Crystals that contain boron: density and volume per atom

For 14 crystals that contain boron, the density and volume per atom were calculated with rev-vdW-DF2, using Quantum ESPRESSO. The results are collected in the table that follows. The mean atomic mass in the table is not a result of the calculations. It follows directly from the chemical formula.

```
crystal	structure	mean atomic mass (u)	density (g/cm³)	volume per atom (Å³)
BSb	Fmm2	66.28	4.71	23.35
InAgB2C2	P-3m1	44.72	6.59	11.27
GaBAsN	P3m1	42.37	4.95	14.21
B2TeC	P3m1	40.31	5.21	12.84
B3SbN2	P-6m2	30.37	3.51	14.37
B4SbN3	P-6m2	25.88	3.36	12.81
B6AsN5	R32	17.48	2.83	10.26
Al2B4PN5	P3m1	16.52	2.91	9.43
AlBN2	Cmm2	16.45	2.32	11.80
AlBN2	P3m1	16.45	3.42	7.98
B3PN2	R32	15.24	2.01	12.57
AlB2N3	P-3m1	15.10	2.30	10.90
AlB2N3	R-3c	15.10	2.42	10.35
B6PN5	P-62m	13.82	2.28	10.05
```

A higher density usually goes along with a higher mean atomic mass, although the pattern is not strict. The tendency does not hold everywhere. For AlBN2 (P3m1), the density is 3.42 g/cm³, above the 2.83 g/cm³ of B6AsN5, but the mean atomic mass of AlBN2 (P3m1), 16.45 u, is lower than that of B6AsN5, 17.48 u.

The atoms of B6AsN5 are heavier than those of AlBN2 (P3m1), yet B6AsN5 is the less dense crystal. The reason is its larger volume per atom, 10.26 Å³ compared with 7.98 Å³. The highest density in the table belongs to InAgB2C2 (6.59 g/cm³), the lowest to B3PN2 (2.01 g/cm³).